**Crystals that contain tellurium: volume per atom and density**

Calculations with PBEsol, carried out in VASP, yielded the volume per atom and density of the 15 crystals that contain tellurium shown in the table.

```
crystal       structure  volume per atom (Å³)  density (g/cm³)
Cs2HgTe         Heusler                42.621            5.786
PbTe          NiAs type                33.972            8.182
Pb3Te2Se          P-3m1                31.671            8.352
GaInAg2Te4          I-4                31.393            6.021
Cd4HgTe2Se3          Cm                30.653            6.189
Li3TlTe3          Pm-3m                29.771            4.845
Ba2LaAg5Te6        C2/m                29.566            6.894
Ca3Te2Se          P-6m2                29.547            4.256
K2TeCl6          P2_1/c                29.493            2.618
Ga2Tl2Te3Se        Pma2                28.506            7.354
MgZn3Ge4Te12         Pm                28.044            6.046
Cd4TeSeS2          P3m1                27.849            5.369
Zn5CdTe2S4           Cm                22.690            5.018
TaTeF2           P4/mmm                21.883            6.574
Re3MoTe4S4          R3m                21.138            8.466
```

No consistent connection is found here between density and volume per atom. The mean atomic mass, divided by the volume per atom, yields the density. When the mass is expressed in u and the volume in Å³, the result is multiplied by 1.6605 to obtain g/cm³. Among the crystals listed, Re3MoTe4S4 has the highest density, at 8.466 g/cm³, and K2TeCl6 the lowest, at 2.618 g/cm³.